**Crystals of space group Pmm2: mean nearest-neighbour distance, formation energy, bulk modulus and Young's modulus**

The table covers 8 crystals of space group Pmm2. Each row gives the mean nearest-neighbour distance, formation energy, bulk modulus and Young's modulus as calculated with PET-OMat-S in UPET.

| crystal | mean nearest-neighbour distance (Å) | formation energy (eV/atom) | bulk modulus (GPa) | Young's modulus (GPa) |
|---|---|---|---|---|
| In2Co3Pd3Bi2 | 2.5600 | 0.0662 | 96.78 | 70.33 |
| Zr2Hf4Ni3Pt3Ge6 | 2.5960 | -0.8501 | 138.69 | 174.04 |
| MnCoPdPt | 2.6686 | -0.1485 | 143.22 | 186.17 |
| Nb3V3GeSn | 2.5245 | -0.1403 | 147.23 | 135.10 |
| TiWGe2 | 2.6786 | -0.1180 | 154.94 | 158.63 |
| MnNi4PdPt2 | 2.5936 | -0.1206 | 168.73 | 196.52 |
| TiCo3Ni3W | 2.5119 | -0.2153 | 217.91 | 288.00 |
| TaNbN2 | 2.2304 | -1.1741 | 331.31 | 540.24 |

There is a tendency for the Young's modulus to be higher where the bulk modulus is higher. Nb3V3GeSn has a higher bulk modulus than Zr2Hf4Ni3Pt3Ge6 (147.23 GPa vs. 138.69 GPa), yet the Young's modulus of Nb3V3GeSn is lower: 135.10 GPa vs. 174.04 GPa. TiWGe2 and MnCoPdPt are another exception: TiWGe2 has the higher bulk modulus (154.94 GPa against 143.22 GPa), yet its Young's modulus is lower, at 158.63 GPa compared with 186.17 GPa for MnCoPdPt. TaNbN2 has the highest Young's modulus in the table at 540.24 GPa, and In2Co3Pd3Bi2 the lowest Young's modulus at 70.33 GPa.